This table gives the effective electron mass, density, mean nearest-neighbour distance and maximum zone-centre phonon frequency without LO shift of 10 crystals that contain calcium. Every value was computed with AM05 using SIESTA.

| crystal | electron mass (mₑ) | density (g/cm³) | mean nearest-neighbour distance (Å) | max. phonon at Γ, no LO shift (cm⁻¹) |
|---|---|---|---|---|
| CaClF (P4/nmm) | 0.8 | 3.06 | 2.5528 | 336.8 |
| Ca3ZnF8 (Cmmm) | 0.6 | 3.66 | 2.2622 | 400.0 |
| KCaZrNbO6 (F-43m) | 0.5 | 4.50 | 2.1637 | 889.9 |
| KCaZrTaO6 (F-43m) | 0.4 | 5.61 | 2.1615 | 905.4 |
| Ca3BiCl3 (Pm-3m) | 0.4 | 3.41 | 2.9806 | 251.0 |
| KCaIBr2 (Pmma) | 0.4 | 3.16 | 2.9783 | 215.9 |
| RbCaIBr2 (Pmma) | 0.3 | 3.53 | 3.0243 | 213.0 |
| CaIn2Te4 (I-4) | 0.3 | 5.24 | 2.8611 | 182.4 |
| CaSn2PbO6 (P4/mmm) | 0.2 | 7.10 | 2.2052 | 800.4 |
| SrCaSn2O6 (P4/mmm) | 0.2 | 5.67 | 2.2000 | 813.7 |

Values of maximum zone-centre phonon frequency without LO shift range from 182.4 cm⁻¹ for CaIn2Te4 up to 905.4 cm⁻¹ for KCaZrTaO6. As a rule, though not always, the entries with a larger mean nearest-neighbour distance show a lower maximum zone-centre phonon frequency without LO shift. Consider Ca3BiCl3 and CaIn2Te4. Although the mean nearest-neighbour distance of Ca3BiCl3 is larger (2.9806 Å against 2.8611 Å), its maximum zone-centre phonon frequency without LO shift is higher: 251.0 cm⁻¹ against 182.4 cm⁻¹. Averaged over the 4 crystals that contain oxygen, the maximum zone-centre phonon frequency without LO shift is 852.4 cm⁻¹. For the rest, it is 266.5 cm⁻¹.